## Data for crystals that contain germanium: longitudinal speed of sound and volume per atom

The table below lists the longitudinal speed of sound and volume per atom of 14 crystals that contain germanium, as calculated with MACE-MPA-0 in MACE.

```
crystal,structure,longitudinal speed of sound (km/s),volume per atom (Å³)
ZrPtGe,half-Heusler,4.88,19.82
Ti3Ni3SiGe2,P-6,6.19,13.77
LiAlGe,half-Heusler,5.55,17.95
Ni5PdGe3,Amm2,4.98,12.57
Mg2TiGeO6,C2/m,7.22,9.73
Si14GeC,Pm,7.33,19.26
Ta12Ga3Ge,Fm-3,3.77,16.67
Cd2GeSnAsP3,Pc,4.09,25.82
Ge7Sn,Cm,4.72,24.85
ZrHf2Ge3N8,P1,4.96,12.73
Ti2SiGe,Pmn2_1,6.85,15.37
Mg2SiGeN4,Pc,8.68,11.52
Ge3SnPb3C,Amm2,3.16,27.62
Si3Ge3N8,R-3m,9.88,9.21
```

A larger volume per atom tends to go with a lower longitudinal speed of sound in this table. An exception is found in Si14GeC and Ni5PdGe3: Si14GeC has the larger volume per atom of the two (19.26 Å³ against 12.57 Å³), yet its longitudinal speed of sound is higher than that of Ni5PdGe3 (7.33 km/s against 4.98 km/s).